## Crystals that contain cadmium: mean nearest-neighbour distance, density and band gap

The calculations cover 11 crystals that contain cadmium. They were run with LDA in VASP. The table collects the resulting mean nearest-neighbour distance, density and band gap. The column for mean atomic mass comes from the chemical formula alone.

| crystal | structure | mean nearest-neighbour distance (Å) | mean atomic mass (u) | density (g/cm³) | band gap (eV) |
|---|---|---|---|---|---|
| CdH2O2 | Cm | 1.24 | 29.3 | 5.191 | 1.53 |
| MgCdSn2O6 | R3 | 2.05 | 47.0 | 6.627 | 1.83 |
| Zn3CdTe2S2 | P3m1 | 2.43 | 78.5 | 5.422 | 0.00 |
| CaY4CdSe8 | F-43m | 2.71 | 81.4 | 4.810 | 1.14 |
| Zn3CdTe2Se2 | Pm | 2.49 | 90.2 | 5.859 | 0.56 |
| Cd6TeSe5 | Cm | 2.62 | 99.7 | 5.863 | 0.26 |
| Zn2Cd2Te3Se | R3m | 2.61 | 102.2 | 5.905 | 0.19 |
| ZnCdTe2 | P-4m2 | 2.66 | 108.2 | 5.994 | 0.84 |
| Cd2Hg3PbSe3S3 | P31m | 2.56 | 113.9 | 6.886 | 0.26 |
| CdPbSe2 | R3m | 2.68 | 119.4 | 6.220 | 0.83 |
| ZnCdHg2Te4 | P-42m | 2.68 | 136.2 | 7.116 | 0.00 |

The range of the mean nearest-neighbour distance runs from 1.24 Å for CdH2O2 to 2.71 Å for CaY4CdSe8. A higher mean atomic mass usually means a larger mean nearest-neighbour distance in this table. The link is a tendency, not an exact one. Cd2Hg3PbSe3S3 and CaY4CdSe8 do not fit the tendency. Cd2Hg3PbSe3S3 has a higher mean atomic mass (113.9 u, against 81.4 u for CaY4CdSe8). Its mean nearest-neighbour distance is smaller all the same (2.56 Å, against 2.71 Å). Keep in mind that LDA usually underestimates band gaps relative to measurement.